# Computed mean nearest-neighbour distances: crystals of space group P6/mmm

This page collects calculated mean nearest-neighbour distances for 17 crystals of space group P6/mmm. The calculations were carried out in VASP 6.6.1 at the r2SCAN level. The mean atomic mass column is obtained from the formula alone, not from the calculations.

```
crystal   mean atomic mass (u)  mean nearest-neighbour distance (Å)
CaIn10Cd                 108.4                               3.1639
Sn                       118.7                               3.0212
BaAs2                     95.7                               2.9569
BaAu5                    187.0                               2.8957
CaAl2                     31.3                               2.8485
LaPd2                    117.2                               2.8186
KIn9Co2                   99.2                               2.7872
Ti                        47.9                               2.7017
PtGe2                    113.4                               2.6925
SrSi2                     47.9                               2.6839
MgCo6Sn6                  83.9                               2.6229
MgCu2                     50.5                               2.5429
ScBe5                     15.0                               2.2647
LuCo3B2                   62.2                               2.1876
HfTiB4                    44.9                               2.0022
TiNbB4                    30.7                               1.9834
ScC2                      23.0                               1.8940
```

Crystals with a larger mean nearest-neighbour distance tend to have a higher mean atomic mass as well. This does not hold for every pair. CaAl2 has a larger mean nearest-neighbour distance than MgCo6Sn6 (2.8485 Å against 2.6229 Å), but a lower mean atomic mass (31.3 u against 83.9 u). The tendency is also broken by CaIn10Cd and BaAu5. With 3.1639 Å, the mean nearest-neighbour distance of CaIn10Cd is larger than the 2.8957 Å of BaAu5, whereas its mean atomic mass of 108.4 u is lower than the 187.0 u of BaAu5.